Crystals that contain gallium and their calculated minimum optical phonon frequency, volume per atom, minimum direct gap and maximum zone-centre phonon frequency without LO shift

For 7 crystals that contain gallium, the table gives the minimum optical phonon frequency, volume per atom, minimum direct gap and maximum zone-centre phonon frequency without LO shift as obtained from r2SCAN+D4 calculations carried out with VASP.

```
crystal          min. optical phonon at Γ (cm⁻¹)  volume per atom (Å³)  minimum direct gap (eV)  max. phonon at Γ, no LO shift (cm⁻¹)
GaAlP2 (P3m1)                                101                 20.18                     2.10                                   447
GaAlSb2 (P-4m2)                               73                 28.90                     0.91                                   334
Ga2AsP (P3m1)                                 97                 21.21                     1.29                                   363
GaBAsN (P-6m2)                                48                 16.15                     0.98                                   939
GaAlAs2 (P-4m2)                              100                 22.56                     1.60                                   378
GaInAs2 (P-4m2)                               58                 25.25                     0.36                                   258
GaP (wurtzite)                                47                 20.01                     1.76                                   381
```

- On the whole, the maximum zone-centre phonon frequency without LO shift is lower where the volume per atom is larger.
- GaAlP2 and GaP go against this trend. GaAlP2 has the larger volume per atom of the two (20.18 Å³ against 20.01 Å³), yet its maximum zone-centre phonon frequency without LO shift, 447 cm⁻¹, is higher than that of GaP, 381 cm⁻¹.
- The volume per atom ranges from 16.15 Å³ for GaBAsN to 28.90 Å³ for GaAlSb2.